**Crystals of space group Cmcm that contain copper, calculated density, volume per atom, band gap and formation energy**

Below are 8 crystals of space group Cmcm that contain copper with their density, volume per atom, band gap and formation energy. Each value was computed in VASP 6.6.1 at the r2SCAN level.

```
crystal    density (g/cm³)  volume per atom (Å³)  band gap (eV)  formation energy (eV/atom)
CsCu2Cl3               3.9                 26.27            2.3                     -1.1627
CsCu2Br3               4.7                 29.37            1.9                     -1.0438
RbCuS2                 2.8                 31.95            1.1                     -0.6889
CuI                    6.3                 25.24            0.5                     -0.0279
Al3CoNiCu              6.0                 12.16            0.0                     -0.3080
Cu3Ag3Pt              11.6                 14.55            0.0                     -0.0305
SrLaCuO4               6.4                 13.13            0.0                     -2.5182
CuSe                   6.0                 19.67            0.0                     -0.1923
```

A larger volume per atom usually goes with a larger band gap in this table. Not all pairs follow the trend. RbCuS2 has a larger volume per atom than CsCu2Cl3 (31.95 Å³ vs. 26.27 Å³). Its band gap is smaller, though: 1.1 eV vs. 2.3 eV.